**Computed shear modulus and elastic constant C11 across crystals that contain sulfur**

Here we present shear modulus and elastic constant C11 for 15 crystals that contain sulfur, all calculated with MACE-MPA-0+D3(BJ) in MACE 0.3.16.

```
crystal,shear modulus (GPa),C11 (GPa)
Na3SbS4 (I-43m),8.9,50.7
Na3PS4 (I-43m),9.2,56.7
CdS (zinc blende),12.1,63.1
ZrCdAu6S6 (R3),13.1,46.5
In2CuAgS4 (P-4m2),17.5,100.6
Ga3In5S8 (P3m1),17.8,74.6
Sb2Te2S (R3m),19.2,75.6
ZnHgS2 (R3m),20.4,95.6
TiSn2Se3S3 (P3m1),21.1,121.2
Al2SeS (R3m),21.9,100.3
Hf2TiSe3S3 (P3m1),24.0,128.9
Zr3Hf4TiS16 (P-3m1),24.6,155.0
Hf2Se3S (P3m1),24.8,122.8
SrS (rock salt),35.5,123.3
WMoS4 (P-6m2),41.9,281.5
```

As a general tendency, the elastic constant C11 is higher in crystals whose shear modulus is higher. The trend does not hold for ZrCdAu6S6 and Na3PS4. Although ZrCdAu6S6 has the higher shear modulus (13.1 GPa versus 9.2 GPa), its elastic constant C11 of 46.5 GPa is lower than the 56.7 GPa of Na3PS4. At the two ends of the elastic constant C11 range sit WMoS4, with 281.5 GPa, and ZrCdAu6S6, with 46.5 GPa.